**Antimony-doped crystals that contain selenium and their maximum gap near the Fermi level, distance to the site's neighbours and substitution energy**

The maximum gap near the Fermi level, distance to the site's neighbours and substitution energy given below for 7 antimony-doped crystals that contain selenium were obtained from rVV10 calculations performed with the unnamed plane-wave code.

```
crystal       crystal structure                      defect  max. gap near the Fermi level (eV)  mean distance to neighbours (Å)  substitution energy (eV)
HfSe2                 CdI2 type  Sb-doped, cell of 27 atoms                                0.58                            2.828                     3.768
WMo3Te4Se4                 P3m1  Sb-doped, cell of 36 atoms                                0.35                            2.812                     0.998
WMoTeSe3                     Cm  Sb-doped, cell of 24 atoms                                0.75                            2.796                     1.808
WMo3Te6Se2                 Imm2  Sb-doped, cell of 24 atoms                                0.50                            2.783                     1.548
W2Mo2Te5Se2S                 Cm  Sb-doped, cell of 24 atoms                                0.55                            2.813                     1.098
WMo2Te4Se2                P-6m2  Sb-doped, cell of 36 atoms                                0.22                            2.779                     2.591
Al3Ga5Se4S4                P3m1  Sb-doped, cell of 48 atoms                                0.23                            2.619                     2.760
```

Across the table, the maximum gap near the Fermi level is largest for Sb-doped WMoTeSe3 (0.75 eV) and smallest for Sb-doped WMo2Te4Se2 (0.22 eV). On the whole, the distance to the site's neighbours tends to be larger where the maximum gap near the Fermi level is larger. Sb-doped WMoTeSe3 and Sb-doped W2Mo2Te5Se2S depart from this trend: Sb-doped WMoTeSe3 has the larger maximum gap near the Fermi level (0.75 eV against 0.55 eV), yet its distance to the site's neighbours is smaller (2.796 Å against 2.813 Å). The defect energies correspond to neutral defects, referenced to the pure elements for any atoms added or removed.